**Band gap, electron affinity and ionisation energy of films with (10-10) faces**

Using rSCAN in VASP, we computed the band gap, electron affinity and ionisation energy of 8 films with (10-10) faces. The table summarizes what came out. Keep in mind that the geometries come from an earlier relaxation with PBEsol.

\begin{tabular}{lrrrrr}
\hline
crystal & crystal structure & film & band gap (eV) & electron affinity (eV) & ionisation energy (eV) \\
\hline
YF3(10-10) & P-3m1 & 17.0 Å & 7.97 & 1.53 & 9.494 \\
Sc2Al3GaN6(10-10) & – & 9 Å, Sc at the surface & 2.38 & 1.63 & 4.014 \\
Al5GaN6(10-10) & – & 9 Å, Al at the surface & 3.30 & 2.84 & 6.143 \\
AlN(10-10) & wurtzite & 8.1 Å & 2.99 & 2.95 & 5.943 \\
Al3GaIn2N6(10-10) & – & 9 Å, In at the surface & 1.50 & 3.83 & 5.335 \\
GaAs(10-10) & wurtzite & 13.8 Å & 1.17 & 3.99 & 5.158 \\
CdSe(10-10) & wurtzite & 11.2 Å & 1.56 & 4.42 & 5.976 \\
AgCl(10-10) & wurtzite & 7.3 Å & 1.86 & 4.61 & 6.469 \\
\hline
\end{tabular}

Sorting by electron affinity and by band gap gives broadly opposite orders, since crystals with a larger electron affinity tend to have a smaller band gap. AgCl(10-10) and Al3GaIn2N6(10-10) go against this tendency. The electron affinity of AgCl(10-10) (4.61 eV) is larger than that of Al3GaIn2N6(10-10) (3.83 eV), yet its band gap (1.86 eV) is larger than the band gap of Al3GaIn2N6(10-10) (1.50 eV).